For 9 crystals of space group P4/mmm that contain molybdenum, the density and volume per atom were calculated with PBE in VASP 6.6.1 and collected in the table below. Mean atomic masses were taken from the composition given by each formula and were not part of the calculated results.

```
crystal   density (g/cm³)  volume per atom (Å³)  mean atomic mass (u)
CuMo                  9.5                 13.92                  79.7
WMoGe4               10.2                 15.45                  95.1
TiMoGe4               7.6                 15.82                  72.4
Ga5Mo                 7.5                 16.41                  74.1
TlMo                 12.8                 19.47                 150.2
BaMoC2                4.4                 24.29                  64.3
In3Mo3Te              7.3                 24.54                 108.6
Pr3Mo                 7.5                 28.84                 129.7
Ba3Mo                 5.4                 39.17                 127.0
```

Crystals with a larger volume per atom tended to have a lower density. The tendency did not hold for TlMo and CuMo. With a larger volume per atom (19.47 Å³ against 13.92 Å³), TlMo nevertheless had the higher density of the two (12.8 g/cm³ against 9.5 g/cm³). The mean atomic mass was 150.2 u for TlMo and 79.7 u for CuMo. This difference accounted for TlMo being the denser crystal despite its larger volume per atom. The largest volume per atom was calculated for Ba3Mo, at 39.17 Å³, and the smallest volume per atom for CuMo, at 13.92 Å³.